# Calculated band gap and maximum atomic spin moment of crystals that contain manganese

Calculated band gap and maximum atomic spin moment are tabulated for 7 crystals that contain manganese. Calculations were done with r2SCANh in VASP. Structures were relaxed beforehand with r2SCAN, not with the method used here. The mean atomic mass column is fixed by composition and is not a result of the calculations.

| crystal | structure | band gap (eV) | mean atomic mass (u) | max. spin moment of an atom (μB) |
|---|---|---|---|---|
| MnCuO2 | P-1 | 1.700 | 37.62 | 3.76 |
| MnSe2O6 | P2_1/c | 2.734 | 34.32 | 2.90 |
| Cs2MnTe2 | Ibam | 2.776 | 115.19 | 4.46 |
| Cs2MnSe2 | Ibam | 2.778 | 95.74 | 4.45 |
| Cs2MnS2 | Ibam | 2.938 | 76.98 | 4.42 |
| CsMnI3 | P6_3/mmc | 3.832 | 113.71 | 4.51 |
| MnTlF3 | cubic perovskite | 3.902 | 63.26 | 4.61 |

A larger band gap mostly goes with a larger maximum atomic spin moment here. Compare Cs2MnS2 (band gap 2.938 eV, maximum atomic spin moment 4.42 μB) with Cs2MnTe2 (band gap 2.776 eV, maximum atomic spin moment 4.46 μB). Cs2MnS2 has the larger band gap, yet the smaller maximum atomic spin moment. MnTlF3 has the largest band gap in the table, at 3.902 eV. MnCuO2 has the smallest, at 1.700 eV. Down one group of the periodic table, with all else fixed, the band gap decreases steadily: Cs2MnS2 2.938 eV, Cs2MnSe2 2.778 eV, Cs2MnTe2 2.776 eV. With almost equal band gap, 2.734 eV for MnSe2O6 and 2.778 eV for Cs2MnSe2, the two still differ clearly in maximum atomic spin moment (2.90 μB and 4.45 μB).